Listed here are 9 crystals of space group Pm that contain silicon with their minimum optical phonon frequency and Young's modulus. All values were calculated with PET-OMAD-S in UPET.

```
crystal      min. optical phonon at Γ (cm⁻¹)  Young's modulus (GPa)
Pt4Si3Ge                                11.8                  160.4
Hf3Si5Ge4C4                             38.0                  128.8
Si3Sn4C                                 45.4                   75.8
ZrNb2PdSi4                              98.0                  138.1
Hf3NbAlSi3                              98.5                  213.4
ZrTi3Si2Ge2                            130.2                  205.4
HfTi2VSi8                              132.1                  227.1
Zr3TiSi4                               145.8                  225.8
WSi2GeO8                               147.0                  395.0
```

For minimum optical phonon frequency, the extremes are WSi2GeO8 with 147.0 cm⁻¹ and Pt4Si3Ge with 11.8 cm⁻¹. Where the Young's modulus is higher, the minimum optical phonon frequency is in most cases higher too. One case against the tendency: Pt4Si3Ge, with a higher Young's modulus than Si3Sn4C (160.4 GPa against 75.8 GPa), has a minimum optical phonon frequency of 11.8 cm⁻¹, which is lower than the 45.4 cm⁻¹ of Si3Sn4C. Averaged over the 3 crystals that contain titanium, the minimum optical phonon frequency is 136.0 cm⁻¹, compared with 73.1 cm⁻¹ for the rest.